The table below lists the surface energy and ionisation energy of 13 films with (100) faces. All values were calculated with PBEsol in Quantum ESPRESSO.

<table>
<tr><th>crystal</th><th>crystal structure</th><th>film</th><th>surface energy (J/m²)</th><th>ionisation energy (eV)</th></tr>
<tr><td>LiTaO3(100)</td><td>Cmcm</td><td>13.2 Å</td><td>0.18</td><td>7.77</td></tr>
<tr><td>Zn2TeSe(100)</td><td>Pmn2_1</td><td>4.1 Å</td><td>0.27</td><td>5.78</td></tr>
<tr><td>Rb5Sr2Bi3(100)</td><td>I4/mmm</td><td>11.7 Å</td><td>0.29</td><td>2.50</td></tr>
<tr><td>Al2Ga2P3Cl3(100)</td><td>C2</td><td>10.2 Å</td><td>0.49</td><td>5.52</td></tr>
<tr><td>Ga5SbAs2P2(100)</td><td>I-4m2</td><td>4.0 Å</td><td>0.57</td><td>4.64</td></tr>
<tr><td>In5As2P3(100)</td><td>I-4m2</td><td>6.3 Å</td><td>0.67</td><td>5.04</td></tr>
<tr><td>Ga2AsP(100)</td><td>Pmn2_1</td><td>5.9 Å</td><td>0.82</td><td>5.20</td></tr>
<tr><td>Al5As4P(100)</td><td>I-4</td><td>4.5 Å</td><td>1.00</td><td>5.61</td></tr>
<tr><td>YNbO4(100)</td><td>P2_1</td><td>15.3 Å</td><td>1.05</td><td>6.84</td></tr>
<tr><td>GeSnO4(100)</td><td>P-42_1m</td><td>6.9 Å</td><td>1.09</td><td>8.03</td></tr>
<tr><td>In2O3(100)</td><td>Pbcn</td><td>11.9 Å</td><td>1.16</td><td>5.89</td></tr>
<tr><td>SrHfO3(100)</td><td>Pnma</td><td>11.5 Å</td><td>1.39</td><td>5.89</td></tr>
<tr><td>YSc4N5(100)</td><td>C2/m</td><td>9.3 Å</td><td>3.03</td><td>3.82</td></tr>
</table>

Knowing the ionisation energy of a crystal in this table says little about its surface energy.